**Distance to the site's neighbours and change in volume per atom of point defects in crystals that contain silicon**

The table below lists the distance to the site's neighbours and change in volume per atom of 10 point defects in crystals that contain silicon. All values were calculated with PBE in VASP.

| crystal | crystal structure | defect | mean distance to neighbours (Å) | change in volume (%) |
|---|---|---|---|---|
| NiSi | P2_13 | 25% In | 2.6117 | 10.996 |
| Si3N4 | P31c | Bi-doped, cell of 28 atoms | 2.1491 | 5.674 |
| SiGe4C5 | Cm | Bi-doped, cell of 30 atoms | 2.3020 | 3.206 |
| Pt4SiGe | Cmmm | Sb-doped, cell of 24 atoms | 2.6544 | 2.412 |
| TiNiSi2 | P4/mmm | Pd-doped, cell of 32 atoms | 2.7127 | 1.549 |
| NiRuSi2 | Pmn2_1 | 6.25% Al | 2.5228 | 0.481 |
| TiPtSi | I-4m2 | 6.25% Ta, −0.8% biaxial strain in the (001) plane | 2.5612 | 0.253 |
| Hf5Si3 | P6_3/mcm | 10% Nb | 3.1614 | -1.114 |
| ZrTi3Si4 | Pm | 16.7% V | 2.6609 | -1.313 |
| Cd4SiSnO8 | F-43m | 25% Al | 2.0582 | -5.335 |

The change in volume per atom and the distance to the site's neighbours appear to vary independently of each other within this set. The change in volume per atom ranges from -5.335 % for Cd4SiSnO8 with 25% Al to 10.996 % for NiSi with 25% In.